### Table of sheets that contain sulfur with their interlayer binding energy and minimum direct gap

For 7 sheets that contain sulfur, the table gives interlayer binding energy and minimum direct gap. Everything in it was computed with rev-vdW-DF2 in Quantum ESPRESSO.

| crystal | form | binding energy of the two layers (J/m²) | minimum direct gap (eV) |
|---|---|---|---|
| Ge2Sb2S5 | parallel, S over a deeper S | 0.30 | 0.5 |
| SnBiSbS4 | turned 180°, S over a deeper S | 0.28 | 0.6 |
| SnSeS | parallel, Se over S | 0.16 | 1.1 |
| MoSeS | parallel, S over Mo | 0.36 | 1.1 |
| In2SeS | parallel, S over a hollow | 0.25 | 1.1 |
| HfSeS | turned 180°, Se over Hf | 0.27 | 1.6 |
| WS2 | parallel, S over a hollow | 0.35 | 1.8 |

Comparing the interlayer binding energy with the minimum direct gap across the table, there is no clear pattern.